We calculated the distance to the site's neighbours and change in volume per atom of 12 point defects in crystals that contain arsenic with PBE, running the calculations in VASP 6.6.1. The table gathers the results.

```
crystal      crystal structure                                                               defect  mean distance to neighbours (Å)  change in volume (%)
In4Sb3As                 P-43m                                            N-doped, cell of 32 atoms                            2.283                −3.629
In4SbAs3                  Amm2                                                             16.7% Si                            2.617                −0.806
Ta3NbAs3P                   C2                                           Ti-doped, cell of 32 atoms                            2.592                −0.128
Al3Ga3As2N4                 Cm                                            C-doped, cell of 24 atoms                            1.989                 0.058
Al8Sb3As3P2               P3m1                                                             16.7% Ge                            2.525                 0.126
K2NiAs2                   C2/c                                           Cu-doped, cell of 30 atoms                            2.490                 0.398
Nb3AsP2                     C2                                                             12.5% Si                            2.605                 0.537
GaInAsP                   C222                      25% Ge, −2.4% biaxial strain in the (110) plane                            2.591                 0.999
Sr3AlAs3                  Cmce                                           Hg-doped, cell of 28 atoms                            2.723                 1.462
In4As3P                  P-42m  Sn-doped, +1.6% biaxial strain in the (001) plane, cell of 32 atoms                            2.803                 1.534
SrMg2As2                 P-3m1   Sb-doped, −3% biaxial strain in the (0001) plane, cell of 30 atoms                            2.888                 2.119
GaIn3As4                 P-43m                                           Sn-doped, cell of 32 atoms                            2.713                 2.171
```

A crystal with a larger change in volume per atom will, more often than not, also have a larger distance to the site's neighbours. The trend breaks for Cu-doped K2NiAs2 and In4SbAs3 with 16.7% Si: Cu-doped K2NiAs2 has a larger change in volume per atom (0.398 %, against −0.806 % for In4SbAs3 with 16.7% Si), but the distance to the site's neighbours of Cu-doped K2NiAs2 is smaller, at 2.490 Å against 2.617 Å. Splitting the table helps here. Crystals that contain aluminium, 3 in all, average 2.412 Å in distance to the site's neighbours, and the rest average 2.620 Å.